Maximum atomic spin moment and volume per atom of crystals of space group P4/mmm that contain cobalt from calculation

I ran PBEsol calculations in GPAW 26.7.0 for 19 crystals of space group P4/mmm that contain cobalt, and the table gives the maximum atomic spin moment and volume per atom that came out of them.

| crystal | max. spin moment of an atom (μB) | volume per atom (Å³) |
|---|---|---|
| Co2Ag | 1.8 | 16.1 |
| TiCoF6 | 2.7 | 14.5 |
| CoAg | 1.8 | 13.7 |
| TiTaCo2 | 0.9 | 13.4 |
| KCoF3 | 2.6 | 13.1 |
| Mn3Al6CoCu2 | 2.0 | 12.5 |
| Fe2CoPt | 2.6 | 12.0 |
| Fe3Co2Pt | 2.7 | 11.9 |
| Al3CoNi2 | 0.3 | 11.6 |
| GaFe3Co4 | 2.8 | 11.2 |
| Fe3Co | 2.5 | 11.1 |
| Fe3Co2Ni | 2.7 | 11.1 |
| Fe13Co3 | 2.5 | 11.1 |
| Co7W | 1.9 | 10.9 |
| Fe2Co5Ni | 2.4 | 10.7 |
| FeCo2Ni | 2.6 | 10.7 |
| Fe3Co4Ni5 | 2.8 | 10.7 |
| LiTiCo6C2 | 0.5 | 10.2 |
| Mn2Co2N | 1.7 | 10.1 |

As far as this table goes, the maximum atomic spin moment does not follow the volume per atom in any recognisable way.